### Calculated values for crystals that contain molybdenum: density and volume per atom

Here we turn to 12 crystals that contain molybdenum. Their density and volume per atom, as listed in the table, come from calculations with LDA performed in VASP.

| crystal | structure | density (g/cm³) | volume per atom (Å³) |
|---|---|---|---|
| Cr2MoO9 | P4/mmm | 3.962 | 12.011 |
| VCo2MoAs4 | P-6m2 | 8.336 | 14.054 |
| Ti2WMoC2 | P3m1 | 9.137 | 12.102 |
| AlFe2Mo | Heusler | 8.239 | 11.822 |
| Cr5Mo3 | P4/mmm | 9.100 | 12.496 |
| RhIrWMo | Pmmm | 16.661 | 14.325 |
| V4MoSi3 | I4/mcm | 6.207 | 12.841 |
| WMo | Cmmm | 15.227 | 15.255 |
| NbCo6Mo | P4/mmm | 10.197 | 11.042 |
| CrMoN2 | P3m1 | 8.371 | 8.726 |
| Mo2C | P-31m | 9.335 | 12.091 |
| Li5MoAs2N | P4/mmm | 4.229 | 12.848 |

The volume per atom gives little indication of the density here. Density is the mean atomic mass divided by the volume per atom. With the mass in u and the volume in Å³, multiplying by 1.6605 gives g/cm³. A close match in volume per atom does not guarantee a similar density. For Cr2MoO9 and Mo2C, the volume per atom is 12.011 Å³ and 12.091 Å³, whereas the density is 3.962 g/cm³ and 9.335 g/cm³.